Density of states near the Fermi level and Fermi velocity of crystals of three elements

The table below lists the density of states near the Fermi level and Fermi velocity of 10 crystals of three elements, all calculated with SCAN in VASP. Before these calculations, the structures were relaxed with a different method, PBE.

```
crystal	structure	DOS within 0.2 eV of the Fermi level (states/eV per atom)	mean Fermi velocity (×10⁵ m/s)
CoAgO2	P4/mmm	0.4	5.0
Si2GeC	P-4m2	0.2	4.7
NiIrSi	half-Heusler	0.8	3.5
WMoN2	P-3m1	0.4	7.6
NbCdSb2	P3m1	0.9	2.5
TaNbB2	P4/mmm	0.2	5.4
NiPdSi	half-Heusler	0.6	7.1
Hg2PBr	P3m1	0.3	6.4
ZnGeN2	P-6m2	0.2	3.0
Al2CoRh	P4/mmm	0.3	3.8
```

For these crystals, the density of states near the Fermi level does not rise or fall in any regular way with the Fermi velocity.